For 9 crystals of two elements we calculated density and mean nearest-neighbour distance with rev-vdW-DF2, using VASP, and collected the results in the table.

| crystal | density (g/cm³) | mean nearest-neighbour distance (Å) |
|---|---|---|
| SnS (R3m) | 5.09 | 2.90 |
| NbTe2 (CdI2 type) | 7.29 | 2.80 |
| SnI4 (P-43m) | 4.65 | 2.71 |
| CdSe (wurtzite) | 5.45 | 2.66 |
| AlCu (P4/nmm) | 5.51 | 2.53 |
| WS2 (CdI2 type) | 7.70 | 2.43 |
| GeP (P-3m1) | 4.20 | 2.38 |
| TaO2 (CdI2 type) | 9.35 | 2.08 |
| GeO (Pbcm) | 4.83 | 1.95 |

Knowing the mean nearest-neighbour distance of a crystal in this table tells little about its density.